# Crystals of two elements: Drude plasma energy, minimum optical phonon frequency and formation energy

Below are the Drude plasma energy, minimum optical phonon frequency and formation energy of 8 crystals of two elements, all computed with PBE using VASP 6.6.1.

| crystal | structure | Drude plasma energy (eV) | min. optical phonon at Γ (cm⁻¹) | formation energy (eV/atom) |
|---|---|---|---|---|
| FePd | P4/mmm | 6.413 | 163.4 | −0.0555 |
| NbAl3 | I4/mmm | 1.612 | 167.6 | −0.4308 |
| TiH2 | fluorite | 2.860 | 1108.4 | −0.4880 |
| LiSi2 | CdI2 type | 4.739 | 170.1 | 0.0558 |
| ZnPt3 | Cu3Au type | 6.267 | 103.2 | −0.3152 |
| MnPt3 | Cu3Au type | 5.949 | 116.2 | −0.3595 |
| AlCu | WC type | 6.383 | 169.1 | −0.1345 |
| NbP | WC type | 2.146 | 324.6 | −1.0244 |

In most cases, a crystal with a higher Drude plasma energy also has a higher formation energy. ZnPt3 and LiSi2 are an exception. With 6.267 eV against 4.739 eV, ZnPt3 has the higher Drude plasma energy, yet its formation energy of −0.3152 eV/atom is lower than the 0.0558 eV/atom of LiSi2. At 6.413 eV, the Drude plasma energy of FePd is the highest in the table. At 1.612 eV, that of NbAl3 is the lowest.